We calculated the density and mean nearest-neighbour distance of 12 crystals that contain indium using PET-OMat-S as implemented in UPET, and the results are collected in the following table. The mean atomic mass requires no calculation, as it is fixed by the chemical formula.

| crystal | structure | density (g/cm³) | mean nearest-neighbour distance (Å) | mean atomic mass (u) |
|---|---|---|---|---|
| Y3InN4 | I4/mmm | 6.30 | 2.41 | 54.7 |
| Sc3InN4 | Pm-3m | 5.31 | 2.29 | 38.2 |
| DyIn5Rh | P4/mmm | 8.51 | 2.91 | 119.9 |
| Y2Sc4InN7 | R3m | 5.36 | 2.32 | 40.8 |
| ScAlIn2N4 | Pmmm | 6.38 | 2.22 | 44.7 |
| AlIn4Sb4As | P1 | 5.18 | 2.70 | 104.8 |
| Sr4InBi | P4mm | 4.51 | 3.45 | 112.4 |
| Al3Ga2InN6 | Cm | 4.90 | 1.93 | 34.9 |
| InAuSn | half-Heusler | 9.33 | 2.92 | 143.5 |
| InAgAu2 | F222 | 13.56 | 2.94 | 154.2 |
| InNi3N | Pm-3m | 8.76 | 2.09 | 61.0 |
| GaIn3N4 | R3m | 6.50 | 2.10 | 58.8 |

The mean nearest-neighbour distance is largest for Sr4InBi (3.45 Å) and smallest for Al3Ga2InN6 (1.93 Å). A larger mean nearest-neighbour distance is mostly found in crystals whose mean atomic mass is also higher. This trend does not hold for every pair, however. Of InNi3N and Y2Sc4InN7, InNi3N has the higher mean atomic mass (61.0 u against 40.8 u), yet its mean nearest-neighbour distance (2.09 Å) is smaller than that of Y2Sc4InN7 (2.32 Å).